### Change in volume per atom and density of states near the Fermi level across a set of point defects in crystals that contain arsenic

The table below gives the change in volume per atom and density of states near the Fermi level of 10 point defects in crystals that contain arsenic, calculated with PBE in VASP.

| crystal | crystal structure | defect | change in volume (%) | DOS within 0.4 eV of the Fermi level (states/eV per atom) |
|---|---|---|---|---|
| BaCr2As2 | I4/mmm | Sr-doped, cell of 25 atoms | -1.2 | 0.6 |
| MoSiAs | P4/nmm | Ge-doped, cell of 24 atoms | 0.7 | 0.5 |
| Cu4SbAs | P4mm | P-doped, +2.25% biaxial strain in the (001) plane, cell of 24 atoms | -0.6 | 0.3 |
| In3AsPN | P3m1 | S-doped, cell of 24 atoms | 4.7 | 0.1 |
| Ga3Sb2As | P3m1 | Zn-doped, cell of 24 atoms | -0.6 | 0.1 |
| Ga5AsP2N2 | R3m | 20% Mg | -0.4 | 0.1 |
| Cu3AsSe4 | I-42m | 16.7% Zn | 2.4 | 0.4 |
| NaFeAs | P4/nmm | Cd-doped, cell of 24 atoms | -0.9 | 0.7 |
| CaFe2As2 | I4/mmm | 25% Ru | 3.1 | 0.6 |
| In4Sb2AsP | R3m | 6.25% Si, −0.5% biaxial strain in the (0001) plane | -1.0 | 0.1 |

Sorting the table by change in volume per atom does not put the density of states near the Fermi level in any recognisable order. The mean density of states near the Fermi level is 0.1 states/eV per atom for the 3 crystals that contain phosphorus and 0.5 states/eV per atom for all the others.